## Computed effective electron mass and effective hole mass of crystals of space group P4mm that contain oxygen

We computed effective electron mass and effective hole mass with rVV10 in VASP for 9 crystals of space group P4mm that contain oxygen, and the table gives the results.

```
crystal     electron mass (mₑ)  hole mass (mₑ)
PbZrO3                    0.33           0.599
TiSnPb2O6                 0.46           0.637
HfTi2Ge3O9                0.43           0.734
CdSnO2                    0.40           0.819
CdSn3O4                   1.02           0.924
GeSnO2                    0.31           1.134
Ca2TiSnO6                 0.43           1.443
MgSnO2                    0.52           1.709
Ge3Sn5O8                  0.30           2.559
```

The effective electron mass runs from 0.30 mₑ for Ge3Sn5O8 up to 1.02 mₑ for CdSn3O4. There is no obvious pattern linking the effective electron mass to the effective hole mass in these results.